Crystals of space group P3m1: calculated mean nearest-neighbour distance, formation energy, shear modulus and elastic constant C11

We consider 21 crystals of space group P3m1. Their mean nearest-neighbour distance, formation energy, shear modulus and elastic constant C11 were calculated at the MACE-MPA-0+D3(BJ) level with MACE and are listed in the table.

```
crystal      mean nearest-neighbour distance (Å)  formation energy (eV/atom)  shear modulus (GPa)  C11 (GPa)
LuYO3                                      2.237                     -3.8062                   57      276.4
Hf4SeS7                                    2.544                     -1.6637                   26      149.9
Hf3PtSe5S3                                 2.562                     -1.2588                   22      128.3
Mg3Zn2CdS6                                 2.392                     -1.1340                   19       98.8
ZrPtS4                                     2.473                     -1.0155                   23      152.4
TiPtS4                                     2.404                     -0.8968                   28      162.7
MgHgS2                                     2.473                     -0.8501                   13       78.0
Al2PN                                      2.034                     -0.8124                   45      172.5
GaInS2                                     2.448                     -0.6426                   19       80.3
MgGeN2                                     1.883                     -0.5510                   67      233.1
Sn2SeS3                                    2.602                     -0.5091                   22      122.0
PtSnS4                                     2.481                     -0.4940                   23      153.1
GaTlSeS                                    2.537                     -0.3646                   15       66.6
Zn3Cd2HgTe6                                2.721                     -0.3082                   15       66.3
Ga3In5Te8                                  2.710                     -0.2935                   13       54.9
AlIn2AsP2                                  2.495                     -0.2530                   30      124.9
Ga6As5N                                    2.327                     -0.2131                   28      110.5
GePbCO                                     2.042                     -0.1935                   27      166.8
AlAgTe2                                    2.737                     -0.1919                    8       71.8
CuSbPBr                                    2.565                     -0.1653                   15       74.0
Si4SnC5                                    1.905                     -0.0261                  124      394.1
```

The elastic constant C11 and the shear modulus broadly rise together: a higher elastic constant C11 usually goes with a higher shear modulus. Compared with Ga6As5N, ZrPtS4 has a higher elastic constant C11 (152.4 GPa versus 110.5 GPa) but a shear modulus that is lower (23 GPa versus 28 GPa), contrary to the general tendency. Taking only the 3 crystals that contain tin, the mean elastic constant C11 comes to 223.1 GPa. Over all other entries it is 126.0 GPa. The values of the elastic constant C11 span a range between Ga3In5Te8, at 54.9 GPa, and Si4SnC5, at 394.1 GPa.